This table contains calculated values of the elastic constant C44, Young's modulus and mean nearest-neighbour distance for 9 crystals of the Cu3Au type. The calculations were made with EAM in LAMMPS 22 Jul 2025.

\begin{tabular}{lrrr}
\hline
crystal & C44 (GPa) & Young's modulus (GPa) & mean nearest-neighbour distance (Å) \\
\hline
Ni3Cu & 118.3 & 211.51 & 2.506 \\
NiCu3 & 91.4 & 158.91 & 2.542 \\
Ni3Au & 73.1 & 133.78 & 2.596 \\
ZrNi3 & 79.5 & 146.36 & 2.627 \\
PdPt3 & 81.9 & 178.74 & 2.763 \\
TiPt3 & 63.3 & 133.09 & 2.798 \\
NiAu3 & 56.8 & 107.77 & 2.804 \\
CoAg3 & 67.6 & 124.42 & 2.806 \\
NiAg3 & 60.1 & 109.81 & 2.820 \\
\hline
\end{tabular}

Among the crystals listed, the elastic constant C44 is highest for Ni3Cu at 118.3 GPa and lowest for NiAu3 at 56.8 GPa. The elastic constant C44 mostly increases along with the Young's modulus. This does not hold for PdPt3 and NiCu3. The Young's modulus of PdPt3 is higher, 178.74 GPa against 158.91 GPa, while its elastic constant C44 is lower, 81.9 GPa against 91.4 GPa. Along NiCu3 91.4 GPa, NiAg3 60.1 GPa, NiAu3 56.8 GPa, where only one element changes down a group, the elastic constant C44 decreases at every step.